For this part of the report, 9 films with (11-20) faces were calculated with MACE-MPA-0+D3(BJ) in MACE 0.3.16, and their surface energy and mean nearest-neighbour distance are given in the table.

| crystal | crystal structure | film | surface energy (J/m²) | mean nearest-neighbour distance (Å) |
|---|---|---|---|---|
| Al2CO(11-20) | P-6m2 | 6.9 Å | 1.64 | 1.9273 |
| Al2InP2N(11-20) | P3m1 | 3.7 Å | 0.57 | 2.1160 |
| In2PN(11-20) | P3m1 | 7.8 Å | 0.72 | 2.2230 |
| ZnS(11-20) | R3m | 5.8 Å | 0.72 | 2.2884 |
| Ga4InAs2P3(11-20) | R3m | 4.0 Å | 0.75 | 2.3657 |
| ZnHgSeS(11-20) | R3m | 4.1 Å | 0.38 | 2.3798 |
| GaIn2P3(11-20) | P3m1 | 4.1 Å | 0.71 | 2.4084 |
| CdHgSeS(11-20) | P3m1 | 4.3 Å | 0.32 | 2.5342 |
| MgZnTe2(11-20) | R3m | 6.6 Å | 0.44 | 2.6569 |

At the top end, the surface energy of Al2CO(11-20) was 1.64 J/m². At the bottom end was CdHgSeS(11-20), with a surface energy of 0.32 J/m². I found that a higher surface energy usually went together with a smaller mean nearest-neighbour distance.

The trend was broken by Ga4InAs2P3(11-20) and Al2InP2N(11-20): although the surface energy of Ga4InAs2P3(11-20) (0.75 J/m²) was higher than that of Al2InP2N(11-20) (0.57 J/m²), its mean nearest-neighbour distance (2.3657 Å) was larger than that of Al2InP2N(11-20) (2.1160 Å). Averaged over the 3 crystals that contain sulfur, the surface energy was 0.47 J/m². For the other crystals it was 0.80 J/m².